**Formation energy and mean nearest-neighbour distance for a set of crystals that contain silicon**

The table covers 13 crystals that contain silicon. Each row gives formation energy and mean nearest-neighbour distance as calculated with PBEsol, using GPAW.

| crystal | formation energy (eV/atom) | mean nearest-neighbour distance (Å) |
|---|---|---|
| Si3Sn6C (Cm) | 0.38 | 2.423 |
| SiGe3Sn4 (Cm) | 0.05 | 2.555 |
| Li5LaSi4 (P4/m) | −0.16 | 2.604 |
| IrRuSiGe (P4mm) | −0.35 | 2.540 |
| TiTaSiGe (Pmmm) | −0.39 | 2.579 |
| TiSi (NiAs type) | −0.41 | 2.558 |
| TaPtSi2 (Pmn2_1) | −0.45 | 2.538 |
| Co2NiPdSi3Ge (Pm) | −0.54 | 2.300 |
| CoSi2 (Cmce) | −0.54 | 2.331 |
| ZrNiSi2 (P4/mmm) | −0.57 | 2.694 |
| ZrTi3Si8 (C222) | −0.64 | 2.544 |
| YNi2Si2 (I4/mmm) | −0.92 | 2.430 |
| Hf4Si4TeS3 (I4mm) | −1.09 | 2.600 |

The mean nearest-neighbour distance is largest for ZrNiSi2, at 2.694 Å, and smallest for Co2NiPdSi3Ge, at 2.300 Å. The formation energy tells you little about the mean nearest-neighbour distance here. The two show no clear link in this table.